**Crystals of three elements: density of states near the Fermi level and volume per atom**

We ran PBE+D3(BJ) calculations in CP2K for 15 crystals of three elements and report their density of states near the Fermi level and volume per atom in the following table.

<table>
<tr><th>crystal</th><th>DOS within 0.2 eV of the Fermi level (states/eV per atom)</th><th>volume per atom (Å³)</th></tr>
<tr><td>MgAl2As2 (R-3m)</td><td>0.051</td><td>21.291</td></tr>
<tr><td>Al2PN (P-4m2)</td><td>0.082</td><td>14.684</td></tr>
<tr><td>GeSn2Pb3 (Imm2)</td><td>0.181</td><td>36.767</td></tr>
<tr><td>Al5Cu4Ag (C2/m)</td><td>0.210</td><td>14.355</td></tr>
<tr><td>Al2CuS4 (R3m)</td><td>0.237</td><td>18.374</td></tr>
<tr><td>Zn3SbN (Pm-3m)</td><td>0.241</td><td>15.456</td></tr>
<tr><td>CuAg5Sb2 (Pm)</td><td>0.244</td><td>18.324</td></tr>
<tr><td>Zn2CdSb2 (P-3m1)</td><td>0.260</td><td>23.791</td></tr>
<tr><td>Cu2AgSn (Pm)</td><td>0.265</td><td>15.768</td></tr>
<tr><td>MgTl2As2 (R-3m)</td><td>0.306</td><td>26.716</td></tr>
<tr><td>Hg2PBr (R-3m)</td><td>0.323</td><td>23.903</td></tr>
<tr><td>CuAuSn2 (Pnnm)</td><td>0.330</td><td>21.043</td></tr>
<tr><td>BaCaO2 (R-3m)</td><td>0.344</td><td>25.579</td></tr>
<tr><td>CdSiN2 (P-6m2)</td><td>0.486</td><td>14.484</td></tr>
<tr><td>InAuO2 (P4mm)</td><td>0.641</td><td>14.151</td></tr>
</table>

The largest volume per atom belongs to GeSn2Pb3, at 36.767 Å³. The smallest belongs to InAuO2, at 14.151 Å³. In this table, the volume per atom and the density of states near the Fermi level show no clear relation. Compare MgAl2As2 (volume per atom 21.291 Å³, density of states near the Fermi level 0.051 states/eV per atom) with CuAuSn2 (volume per atom 21.043 Å³, density of states near the Fermi level 0.330 states/eV per atom): close in the first, clearly apart in the second.